Using PET-OMAD-S within UPET, we calculated the transverse speed of sound and mean nearest-neighbour distance of 10 crystals of space group Pm that contain silicon. The results are collected in the table. The mean atomic mass requires no calculation and is obtained from the chemical formula.

```
crystal,transverse speed of sound (km/s),mean nearest-neighbour distance (Å),mean atomic mass (u)
TiNbMo2Si8,3.937,2.5346,46.4
HfNb3Si4,3.574,2.5253,71.2
HfTa3Si4,2.826,2.5239,104.2
Hf5Pt3Si8,2.241,2.5156,106.4
HfTi2TaSi8,3.759,2.5105,56.7
HfTi2MoSi8,3.845,2.5024,49.6
Pt3WSi4,2.364,2.4547,110.2
HfV3Si4,3.862,2.4509,55.5
Pt2Ir2Si3Ge,2.410,2.4144,116.4
WSiC2,3.196,1.9153,59.0
```

Of all entries, TiNbMo2Si8 shows the highest transverse speed of sound, 3.937 km/s, whereas the transverse speed of sound of Hf5Pt3Si8, 2.241 km/s, is the lowest. The transverse speed of sound generally runs counter to the mean atomic mass, being lower in crystals whose mean atomic mass is higher. One departure from the trend concerns Pt2Ir2Si3Ge and Hf5Pt3Si8: the mean atomic mass of Pt2Ir2Si3Ge is higher (116.4 u versus 106.4 u), yet its transverse speed of sound (2.410 km/s) is higher than that of Hf5Pt3Si8 (2.241 km/s).